## A computational survey of volume per atom, formation energy and density in crystals of space group I4/mmm

Using SevenNet at the SevenNet-l3i5 level, we have calculated the volume per atom, formation energy and density of 9 crystals of space group I4/mmm. The results are collected in the table below. The mean atomic mass requires no calculation, as it is fixed by the chemical formula.

```
crystal,volume per atom (Å³),mean atomic mass (u),formation energy (eV/atom),density (g/cm³)
Mn5CoPt2,12.467,90.47,-0.069,12.05
ZrAu2,19.304,161.72,-0.580,13.91
Cr2Au,13.802,100.32,0.111,12.07
HfCo2Si2,13.389,70.51,-0.786,8.74
MgSc2O4,11.260,25.46,-2.837,3.75
MgZn2O3,10.034,33.84,-1.768,5.60
Ca2PbO4,15.614,50.19,-1.900,5.34
La2MgO4,13.814,52.30,-3.159,6.29
LiCu3,11.949,49.39,-0.048,6.86
```

In broad terms, the density tends to be higher where the formation energy is higher. Comparing Ca2PbO4 with La2MgO4 illustrates a departure from the trend. With a formation energy of -1.900 eV/atom against -3.159 eV/atom, Ca2PbO4 might be expected to follow the pattern, yet its density of 5.34 g/cm³ is lower than the 6.29 g/cm³ found for La2MgO4.